The mean nearest-neighbour distance and surface energy shown here for 15 films with (11-20) faces are calculated values. MACE was used, with MACE-MPA-0 as the method.

```
crystal            crystal structure    film  mean nearest-neighbour distance (Å)  surface energy (J/m²)
Si3Ge2SnC2(11-20)               P3m1   5.4 Å                                2.070                   0.73
TaNbP2(11-20)                  P-6m2   8.3 Å                                2.495                   2.03
Na6BiSb(11-20)                 P-6m2   5.4 Å                                3.123                   0.23
Zr2NiPtSn2(11-20)                R3m   8.9 Å                                2.637                   1.55
CoPtSi4(11-20)                  R-3m   7.7 Å                                2.327                   1.35
Ga3AsP2(11-20)                  P3m1   3.9 Å                                2.342                   0.61
MgZnO2(11-20)                  P-6m2   5.3 Å                                1.984                   1.06
FeNi(11-20)                     R-3m   6.3 Å                                2.439                   2.46
TiNbN2(11-20)                  P-6m2   7.3 Å                                2.079                   2.37
Ca4Sb2Se(11-20)                P-6m2   7.4 Å                                2.948                   0.55
InAgGe2O6(11-20)                 R-3   5.2 Å                                1.880                   0.38
TaNbC2(11-20)                  P-6m2   7.6 Å                                2.166                   2.22
ZnTe(11-20)                 wurtzite   8.7 Å                                2.633                   0.16
In2AsP(11-20)                    R3m   4.2 Å                                2.554                   0.43
Si3C(11-20)                     P3m1  10.1 Å                                2.004                   0.79
```

Among the listed crystals, the surface energy is highest for FeNi(11-20), at 2.46 J/m², and lowest for ZnTe(11-20), at 0.16 J/m². No clear relation between mean nearest-neighbour distance and surface energy is seen in this table.